A comparison of net spin moment per atom and maximum zone-centre phonon frequency without LO shift across crystals that contain manganese

For 10 crystals that contain manganese, the net spin moment per atom and maximum zone-centre phonon frequency without LO shift were calculated with PBEsol using VASP, and the results are gathered in the following table.

<table>
<tr><th>crystal</th><th>net moment per atom (μB)</th><th>max. phonon at Γ, no LO shift (cm⁻¹)</th></tr>
<tr><td>Mn2Co (Fmmm)</td><td>1.16</td><td>276.36</td></tr>
<tr><td>NbMn (Cmmm)</td><td>0.27</td><td>276.38</td></tr>
<tr><td>MnCdS2 (R3m)</td><td>1.25</td><td>305.30</td></tr>
<tr><td>CsKMnH6 (F-43m)</td><td>0.33</td><td>1687.00</td></tr>
<tr><td>La2MnGa6 (Fm-3m)</td><td>0.26</td><td>236.49</td></tr>
<tr><td>Mn2CdSi (P4/mmm)</td><td>1.12</td><td>372.54</td></tr>
<tr><td>MgMnCd2S4 (Pm)</td><td>0.62</td><td>327.28</td></tr>
<tr><td>MnInNi2 (Heusler)</td><td>1.03</td><td>230.30</td></tr>
<tr><td>MnCdS2 (P3m1)</td><td>1.25</td><td>303.27</td></tr>
<tr><td>MnZnGe (P4/nmm)</td><td>0.62</td><td>284.86</td></tr>
</table>

Within this set, CsKMnH6 has the highest maximum zone-centre phonon frequency without LO shift, at 1687.00 cm⁻¹, whereas MnInNi2 has the lowest maximum zone-centre phonon frequency without LO shift, at 230.30 cm⁻¹. The maximum zone-centre phonon frequency without LO shift offers little guidance as to the net spin moment per atom here, since the two show no clear connection across the table. Mn2Co and NbMn have nearly the same maximum zone-centre phonon frequency without LO shift, 276.36 cm⁻¹ and 276.38 cm⁻¹, yet their values of net spin moment per atom differ clearly, at 1.16 μB and 0.27 μB.